A computational survey of maximum shift of a host atom and defect formation energy in point defects in crystals that contain arsenic

This table collects PBE results for the maximum shift of a host atom and defect formation energy of 19 point defects in crystals that contain arsenic. I performed the calculations with VASP 6.6.1.

| crystal | crystal structure | defect | max. shift of a host atom (Å) | defect formation energy (eV) |
|---|---|---|---|---|
| Al5GaAs5P | Pm | Ga-on-Al antisite (site 1 of 5), cell of 24 atoms | 0.01 | 0.33 |
| Al2AsP | P-4m2 | P-on-As antisite, cell of 32 atoms | 0.07 | -0.30 |
| In5As3P2 | R3m | As-on-P antisite (site 1 of 2), cell of 30 atoms | 0.07 | -0.04 |
| Al7GaAs4P4 | Pmm2 | As-on-P antisite (next to 4 Al), cell of 32 atoms | 0.07 | 0.27 |
| Al2Ga2As3P | P3m1 | As-on-Al antisite (next to 1 As and 3 P), cell of 32 atoms | 0.13 | 2.23 |
| Ga2In2As3P | R3m | Ga-on-In antisite (next to 3 As and 1 P), cell of 32 atoms | 0.14 | -0.34 |
| GaIn2As2P | Cm | In-on-Ga antisite (next to 3 As and 1 P), cell of 24 atoms | 0.15 | 0.24 |
| SrPd2As2 | P4/nmm | Pd-on-As antisite (5-fold site), cell of 30 atoms | 0.32 | 1.43 |
| Al4SbAs3 | P-43m | Sb vacancy, cell of 31 atoms | 0.34 | 3.41 |
| CoAs3 | Im-3 | As vacancy, cell of 31 atoms | 0.42 | 2.52 |
| GaInAsP | P3m1 | As vacancy (site 3 of 3), cell of 35 atoms | 0.44 | 1.76 |
| Si2AsP | – | As vacancy (site 3 of 3), sheet, cell of 35 atoms | 0.53 | 2.67 |
| Ga2In3As4P | R3m | As vacancy (site 2 of 4), cell of 29 atoms | 0.57 | 2.75 |
| Al3SbAs2 | Imm2 | As vacancy, cell of 29 atoms | 0.58 | 3.89 |
| Al5GaInAs7 | Cm | As vacancy (site 3 of 7), cell of 27 atoms | 0.62 | 2.83 |
| AlGaAsN | P3m1 | Ga-on-Al antisite (site 1 of 3), cell of 36 atoms | 0.74 | 0.52 |
| Al2SbAs | Cm | As vacancy (site 2 of 2), cell of 31 atoms | 0.83 | 3.77 |
| B2SbAs | R3m | B interstitial, cell of 29 atoms | 0.83 | 3.37 |
| BAs | zinc blende | As interstitial, cell of 55 atoms | 0.84 | 8.41 |

In general, the maximum shift of a host atom is larger where the defect formation energy is higher, although the trend is not strict. An exception is found for the Sb vacancy in Al4SbAs3 and the Ga-on-Al antisite in AlGaAsN: the defect formation energy of the Sb vacancy in Al4SbAs3 is higher (3.41 eV against 0.52 eV), yet its maximum shift of a host atom is smaller (0.34 Å against 0.74 Å). The As interstitial in BAs shows the highest defect formation energy in the table, 8.41 eV, while the Ga-on-In antisite in Ga2In2As3P shows the lowest, -0.34 eV. The defects are treated as neutral, and each energy assumes that atoms are exchanged with the pure elements.